The values in this table are longitudinal speed of sound, Debye temperature and Poisson's ratio for 9 crystals of space group P3m1 that contain lead, calculated in UPET 0.3.1 at the PET-OMat-S level.

\begin{tabular}{lrrr}
\hline
crystal & longitudinal speed of sound (km/s) & elastic Debye temperature (K) & Poisson's ratio \\
\hline
Si3PbC4 & 7.566 & 659.16 & 0.1999 \\
Ge15Pb & 4.216 & 282.83 & 0.2248 \\
Si2Ge3Pb & 4.162 & 264.54 & 0.2675 \\
TiSnPbC & 3.710 & 233.94 & 0.3085 \\
Ge4SnPb & 3.628 & 221.00 & 0.2637 \\
Li18Si3Pb5 & 3.497 & 247.82 & 0.2688 \\
SiGe3Pb2 & 3.443 & 203.71 & 0.2836 \\
GePb3C2 & 3.038 & 173.69 & 0.3424 \\
GePb2C & 2.841 & 148.91 & 0.3629 \\
\hline
\end{tabular}

At the top end of the Poisson's ratio column sits GePb2C with 0.3629. At the bottom end sits Si3PbC4 with 0.1999. On the whole, the Poisson's ratio goes down as the longitudinal speed of sound goes up: where the longitudinal speed of sound is higher, the Poisson's ratio is usually lower. The trend does not hold everywhere. TiSnPbC has a higher longitudinal speed of sound than Li18Si3Pb5 (3.710 km/s vs. 3.497 km/s), and still its Poisson's ratio (0.3085) is higher than that of Li18Si3Pb5 (0.2688). The 4 crystals that contain silicon have a mean Poisson's ratio of 0.2550, while the rest average 0.3005.